For each of 13 crystals of space group R-3m, the minimum optical phonon frequency, maximum zone-centre phonon frequency without LO shift and minimum direct gap were calculated with r2SCAN+rVV10 using VASP and are given in the table below.

| crystal | min. optical phonon at Γ (cm⁻¹) | max. phonon at Γ, no LO shift (cm⁻¹) | minimum direct gap (eV) |
|---|---|---|---|
| Sb2TeSe2 | 52.0 | 196.15 | 0.554 |
| Bi2Te2S | 36.6 | 202.40 | 0.562 |
| Sb2Se3 | 50.8 | 211.11 | 0.146 |
| Y2Te2S | 49.5 | 240.99 | 1.366 |
| Bi2S3 | 41.3 | 269.34 | 0.968 |
| Sc2Te2Se | 53.7 | 271.48 | 1.296 |
| Sc2Se3 | 68.2 | 297.39 | 2.141 |
| As2S3 | −35.9 | 346.81 | 0.981 |
| P2Se3 | −106.3 | 366.73 | 0.486 |
| ScInN2 | 146.3 | 602.59 | 3.018 |
| HfBrN | 84.1 | 620.83 | 2.742 |
| HfIN | 64.5 | 622.88 | 2.497 |
| HfNCl | 110.2 | 642.68 | 2.874 |

Most crystals with a higher minimum optical phonon frequency also show a larger minimum direct gap. Compare Sb2Se3 and As2S3. The minimum optical phonon frequency is 50.8 cm⁻¹ for Sb2Se3 and −35.9 cm⁻¹ for As2S3, and the minimum direct gap is 0.146 eV for Sb2Se3 and 0.981 eV for As2S3. The crystal with the higher minimum optical phonon frequency thus has the smaller minimum direct gap, against the tendency. Likewise, Sb2TeSe2 and Y2Te2S do not follow the tendency: although the minimum optical phonon frequency of Sb2TeSe2 (52.0 cm⁻¹) is higher than that of Y2Te2S (49.5 cm⁻¹), the minimum direct gap of Sb2TeSe2 (0.554 eV) is smaller than that of Y2Te2S (1.366 eV). Mean minimum direct gap: 2.783 eV for the 4 crystals that contain nitrogen, 0.944 eV for the rest. In the table below, negative phonon frequencies denote imaginary modes. An imaginary mode indicates that the structure is not stable in this form.